For 12 crystals of space group P4/mmm, we calculated the band gap, density and mean nearest-neighbour distance with SCAN, using GPAW. The results are collected in the table below. Unlike the calculated values, the mean atomic mass comes from the formula rather than from the calculations.

```
crystal   band gap (eV)  mean atomic mass (u)  density (g/cm³)  mean nearest-neighbour distance (Å)
Cs2BrCl             5.4                 95.29              4.2                               3.6279
Ba2SeS              2.4                 96.42              4.6                               3.2734
GaSb                0.0                 95.74              6.9                               3.1771
Pb2SeS              0.4                131.36              7.9                               3.0264
CaMgSe2             2.0                 55.58              3.9                               2.8643
CuPt                0.0                129.31             16.3                               2.6277
YMg2SbC             0.0                 54.26              4.6                               2.4505
MgZnO2              2.3                 30.42              5.3                               2.1151
GaAlN2              1.6                 31.18              5.8                               2.0715
Li4BN2Cl            2.5                 12.75              1.2                               1.8805
Cu4BN2Cl            0.0                 41.06              5.6                               1.8752
RbN3                4.3                 31.87              2.8                               1.6486
```

As a rule, though not a strict one, the density decreases as the band gap increases. One departure concerns GaAlN2 and YMg2SbC. With 1.6 eV, GaAlN2 has a larger band gap than YMg2SbC with 0.0 eV, but its density is higher: 5.8 g/cm³ compared with 4.6 g/cm³.